Survey of density and mean nearest-neighbour distance in crystals of space group I4mm

The table lists the density and mean nearest-neighbour distance of 6 crystals of space group I4mm, calculated with PBEsol in the unnamed plane-wave code. The mean atomic mass is not a computed result. It follows from the chemical formula.

| crystal | mean atomic mass (u) | density (g/cm³) | mean nearest-neighbour distance (Å) |
|---|---|---|---|
| Sr2Mn2ZnAs3 | 71.91 | 5.6 | 2.6992 |
| SnPbTeO2 | 97.10 | 8.4 | 2.4211 |
| SnPbSeO2 | 87.38 | 8.3 | 2.3773 |
| SnPbSO2 | 77.99 | 7.8 | 2.3498 |
| ZrHfTaN3 | 82.11 | 12.2 | 2.2100 |
| ZrHfNbN3 | 67.44 | 9.9 | 2.2034 |

Crystals with a higher density tend to have a smaller mean nearest-neighbour distance. SnPbTeO2 and SnPbSO2 depart from this. SnPbTeO2 has the higher density (8.4 g/cm³ against 7.8 g/cm³), yet its mean nearest-neighbour distance is larger (2.4211 Å against 2.3498 Å).